### Crystals of two elements: calculated density and volume per atom

For 10 crystals of two elements, the density and volume per atom were determined by calculation. The method was LAK and the code was VASP 6.6.1. The mean atomic mass is not a calculated quantity but follows directly from the chemical formula.

| crystal | mean atomic mass (u) | density (g/cm³) | volume per atom (Å³) |
|---|---|---|---|
| Si3N4 (I-43d) | 20.04 | 3.5 | 9.6 |
| PtN2 (Pa-3) | 74.36 | 12.8 | 9.7 |
| SiO2 (P6_222) | 20.03 | 2.5 | 13.6 |
| Ti3Sb (Pm-3n) | 66.34 | 6.1 | 18.2 |
| Si7Ge (P-4m2) | 33.65 | 2.7 | 20.8 |
| AlP (R-3m) | 28.98 | 2.2 | 21.4 |
| YSe (rock salt) | 83.94 | 5.6 | 24.8 |
| Si2Sn (P-3m1) | 58.29 | 3.9 | 25.1 |
| Ge5Sn (Imm2) | 80.31 | 5.1 | 26.3 |
| Cs3Sb (Fm-3m) | 130.12 | 4.3 | 50.5 |

A higher density is, for the most part, accompanied by a higher mean atomic mass. One exception is PtN2 relative to Cs3Sb. The density is 12.8 g/cm³ for PtN2 and 4.3 g/cm³ for Cs3Sb, but the mean atomic mass of PtN2, 74.36 u, is lower than the 130.12 u of Cs3Sb. Cs3Sb has the heavier atoms yet the lower density, a result attributable to its volume per atom of 50.5 Å³, compared with 9.7 Å³ for PtN2. Another deviation concerns Ti3Sb and Ge5Sn. Although the density of Ti3Sb is higher (6.1 g/cm³ versus 5.1 g/cm³), its mean atomic mass is lower (66.34 u versus 80.31 u). Although its atoms are heavier, Ge5Sn is the less dense of the two because they occupy more space, with a volume per atom of 26.3 Å³ against 18.2 Å³ for Ti3Sb. Averaged over the 4 crystals that contain silicon, the density is 3.1 g/cm³. For the other crystals the mean is 6.0 g/cm³. Values of the density range from 2.2 g/cm³ for AlP to 12.8 g/cm³ for PtN2.